### Lattice parameter a and band gap for crystals of space group R3m that contain lead

Below are the lattice parameter a and band gap of 11 crystals of space group R3m that contain lead, as calculated using WC in SIESTA.

```
crystal,a (Å),band gap (eV)
TiSnPb2O6,5.6924,2.51
Ge9Pb,4.1319,0.00
RuPbO3,5.5902,0.00
ZrTiPb2O6,5.7110,2.49
HfPbO2F2,3.7368,3.28
HfTiPb2O6,5.6878,2.49
SnPbO3,5.8236,0.75
ZnPbSeS,3.9319,0.39
PbZrO3,5.8683,2.85
MgPbS2,4.1254,1.21
Si4Pb,4.0418,0.00
```

The largest lattice parameter a belongs to PbZrO3 (5.8683 Å) and the smallest to HfPbO2F2 (3.7368 Å). The band gap and the lattice parameter a do not appear to be related in any consistent way here. Splitting the table, the 7 crystals that contain oxygen give a mean lattice parameter a of 5.4443 Å and the others 4.0578 Å.